This table collects calculated values of density of states near the Fermi level, distance to the site's neighbours and change in volume per atom for 13 point defects in crystals that contain platinum. The calculations used HSE06 as implemented in the unnamed plane-wave code.

```
crystal,crystal structure,defect,DOS within 0.4 eV of the Fermi level (states/eV per atom),mean distance to neighbours (Å),change in volume (%)
Al2Pt,antifluorite,"Fe-doped, cell of 48 atoms",0.34,2.5378,-0.172
Cu3Pt,Cu3Au type,"Au-doped, cell of 32 atoms",0.23,2.6501,0.531
AlPt,P2_13,"Au-doped, cell of 64 atoms",0.13,2.6702,0.276
PdPt2,I4/mmm,"Ga-doped, cell of 27 atoms",1.00,2.7374,-0.294
In2Pt,antifluorite,"Mg-doped, cell of 24 atoms",0.35,2.7769,-0.369
AgPt3,Cu3Au type,"Sn-doped, cell of 32 atoms",0.64,2.8022,0.447
MgPt5P,P4/mmm,"Ag-doped, cell of 28 atoms",0.36,2.8292,0.673
Ag3Pt,Cu3Au type,"Ni-doped, cell of 32 atoms",0.26,2.8430,-0.668
Mg2TaPt3,P4/mmm,"Cd-doped, cell of 24 atoms",0.34,2.8431,0.982
V3Pt,Pm-3n,8.33% Hf,0.68,2.8535,3.883
Mg2Pt,I4/mcm,"Tl-doped, cell of 24 atoms",0.28,2.8539,0.769
Pt3Sn4,R-3m,25% Pb,0.28,2.9314,3.026
Sc4GaPt3,R-3m,"In-doped, cell of 32 atoms",0.43,3.0659,1.049
```

Of all crystals in the table, Ga-doped PdPt2 has the highest density of states near the Fermi level, at 1.00 states/eV per atom. The lowest density of states near the Fermi level belongs to Au-doped AlPt, at 0.13 states/eV per atom. Sorting the crystals by distance to the site's neighbours leaves their densities of states near the Fermi level without a recognizable pattern. V3Pt with 8.33% Hf and Tl-doped Mg2Pt have nearly the same distance to the site's neighbours, 2.8535 Å and 2.8539 Å. Their densities of states near the Fermi level differ clearly, at 0.68 states/eV per atom and 0.28 states/eV per atom.